The table lists degree of spin polarisation near the Fermi level and Fermi velocity for 17 crystals of space group P2/m, calculated with PBE in VASP.

| crystal | degree of spin polarisation (%) | mean Fermi velocity (×10⁵ m/s) |
|---|---|---|
| CoCu2Pt | 57 | 2.837 |
| MnNi2Pt | 36 | 3.305 |
| Fe3Pt | 56 | 3.555 |
| CoNi2Pt | 72 | 2.507 |
| CoNiCu2 | 64 | 2.596 |
| Fe2CoPd | 70 | 2.761 |
| CoCu2Ag | 63 | 2.965 |
| Fe2CoPt | 66 | 2.734 |
| MnCo3 | 49 | 2.471 |
| Fe2NiAu | 63 | 3.364 |
| MnFeCo2 | 5 | 2.696 |
| Ni3Pt | 57 | 2.733 |
| MnFe3 | 46 | 2.648 |
| FeNi2Pt | 67 | 2.746 |
| MnFe2Ni | 26 | 2.253 |
| Mn2CoNi | 9 | 2.091 |
| Al2CoNi | 38 | 3.392 |

No clear link between the degree of spin polarisation near the Fermi level and the Fermi velocity appears here. Although CoCu2Pt and Fe3Pt nearly match in degree of spin polarisation near the Fermi level (57 % against 56 %), their Fermi velocities are clearly apart, 2.837 ×10⁵ m/s against 3.555 ×10⁵ m/s. With 72 %, CoNi2Pt tops the table in degree of spin polarisation near the Fermi level. At the bottom is MnFeCo2, with 5 %.